## Calculated band gap and effective electron mass for crystals that contain hafnium

The table lists 8 crystals that contain hafnium with their band gap and effective electron mass. I calculated all values with r2SCAN in GPAW. All calculations start from structures relaxed with r2SCAN+D3(BJ).

```
crystal   structure  band gap (eV)  electron mass (mₑ)
HfCl4          P2/c            4.4                 2.5
HfSnCl8         P-1            3.0                 2.0
HfSnCl8          P2            2.9                 2.8
HfSnS4        P-3m1            1.4                 0.5
HfS2      CdI2 type            1.4                 0.6
Hf2SnS6        C2/m            1.0                 0.6
HfSe2     CdI2 type            0.8                 0.5
Zr2HfSe6        R-3            0.7                 0.5
```

The band gap and the effective electron mass tend to rise together in this table. I note an exception in HfSnS4 and Hf2SnS6. The band gap is 1.4 eV for HfSnS4 and 1.0 eV for Hf2SnS6, and the effective electron mass is 0.5 mₑ and 0.6 mₑ, so the effective electron mass of HfSnS4 is smaller. The 3 crystals that contain chlorine have a mean effective electron mass of 2.4 mₑ. The others average 0.5 mₑ.